This table covers 10 crystals of two elements. For each crystal it gives Poisson's ratio and mean nearest-neighbour distance, as calculated with PET-OMat-S in UPET.

```
crystal,Poisson's ratio,mean nearest-neighbour distance (Å)
Si3C5 (P-43m),0.1541,1.74
Si5C (P3m1),0.2440,2.13
MoN (P6_3/mmc),0.2605,2.17
Si3P4 (P6_3),0.2927,2.25
MnAs4 (P-1),0.2306,2.37
Cu4Pt (R-3m),0.3300,2.56
NiTe (NiAs type),0.3390,2.66
TaRu3 (Cu3Au type),0.3072,2.76
TbBi (rock salt),0.2878,3.18
LaTl3 (Cu3Au type),0.3114,3.47
```

In most pairs of crystals, the one with the larger mean nearest-neighbour distance also has the higher Poisson's ratio. Compare TbBi with Cu4Pt. The mean nearest-neighbour distance of TbBi is larger: 3.18 Å against 2.56 Å. The Poisson's ratio of TbBi is lower: 0.2878 against 0.3300. The comparison of MnAs4 with MoN gives one more exception. The mean nearest-neighbour distance is 2.37 Å for MnAs4 and 2.17 Å for MoN, so MnAs4 has the larger value. The Poisson's ratio is 0.2306 for MnAs4 and 0.2605 for MoN, which makes it lower for MnAs4. Of the crystals in the table, LaTl3 has the largest mean nearest-neighbour distance, at 3.47 Å. The smallest mean nearest-neighbour distance belongs to Si3C5, at 1.74 Å.